Bromine-doped crystals: distance to the site's neighbours and substitution energy

Calculated distance to the site's neighbours and substitution energy for 8 bromine-doped crystals are given in the table. The calculations used PET-OMat-S+D3(BJ) as implemented in UPET 0.3.1.

| crystal | crystal structure | defect | mean distance to neighbours (Å) | substitution energy (eV) |
|---|---|---|---|---|
| HfSnS4 | Imma | Br-doped, cell of 24 atoms | 2.87 | -0.71 |
| InTe | – | Br-doped, sheet, cell of 36 atoms | 2.91 | -0.69 |
| SbSeI | Pnma | Br-doped, cell of 24 atoms | 2.97 | -0.04 |
| GaIn3Se4 | P3m1 | Br-doped, cell of 32 atoms | 2.81 | -0.02 |
| HfSnSeS3 | P3m1 | Br-doped, cell of 24 atoms | 2.78 | 0.17 |
| WMo3Se7S | P3m1 | Br-doped, cell of 36 atoms | 2.59 | 0.49 |
| W3MoSe2S6 | Pm | Br-doped, cell of 24 atoms | 2.61 | 1.10 |
| W2Se3S | P3m1 | Br-doped, cell of 24 atoms | 2.61 | 1.29 |

The largest distance to the site's neighbours in the table belongs to Br-doped SbSeI (2.97 Å), and the smallest to Br-doped WMo3Se7S (2.59 Å). There is a general tendency for the substitution energy to be lower in crystals whose distance to the site's neighbours is larger, with some departures. One departure from the trend: Br-doped SbSeI has a larger distance to the site's neighbours than Br-doped HfSnS4 (2.97 Å versus 2.87 Å), while its substitution energy is higher (-0.04 eV versus -0.71 eV). Of the crystals listed, 3 contain tungsten. Their mean distance to the site's neighbours is 2.60 Å, while the others have a mean of 2.87 Å.